**Young's modulus and bulk modulus of crystals of 5 elements**

The Young's modulus and bulk modulus given here for 15 crystals of 5 elements came from MACE-MPA-0 calculations run in MACE.

| crystal | Young's modulus (GPa) | bulk modulus (GPa) |
|---|---|---|
| TaW2MoSi6Ge2 (I4mm) | 400.46 | 245.64 |
| ZrHfTi2Cr2N6 (C2) | 248.97 | 219.72 |
| Al2GaInAs3P (Amm2) | 78.37 | 69.31 |
| Sc2AlGaIn2N6 (Cm) | 138.52 | 129.41 |
| Al2GaInP2N2 (Pm) | 103.96 | 102.41 |
| ZrHfTeSO2 (P2_1) | 79.36 | 111.38 |
| Mg5HgTeSe4S (Cm) | 42.17 | 42.77 |
| CdCu2SnSe3S (Cm) | 49.22 | 52.35 |
| Tl2SnBiAsS6 (P3) | 26.71 | 23.64 |
| Co2PdPtSiGe3 (Pm) | 160.75 | 148.75 |
| AlGaInAsP2 (Cm) | 88.50 | 73.33 |
| Mg2ZrHf2TiO10 (Cm) | 156.80 | 133.45 |
| HfVIrWO8 (Pmmm) | 187.49 | 195.01 |
| Sr4Ti2TaNbO12 (I4/mmm) | 229.44 | 171.77 |
| Mg2Zn2TeSe2S (P-42_1m) | 54.08 | 48.98 |

At the two ends of the range of Young's modulus stood TaW2MoSi6Ge2 with 400.46 GPa and Tl2SnBiAsS6 with 26.71 GPa. A higher Young's modulus tended to go with a higher bulk modulus in this table. Al2GaInP2N2 and ZrHfTeSO2 did not fit this. The Young's modulus of Al2GaInP2N2 was higher (103.96 GPa against 79.36 GPa), but its bulk modulus, 102.41 GPa, was lower than the 111.38 GPa of ZrHfTeSO2. The 5 crystals that contain sulfur had a mean Young's modulus of 50.31 GPa, the others one of 179.33 GPa.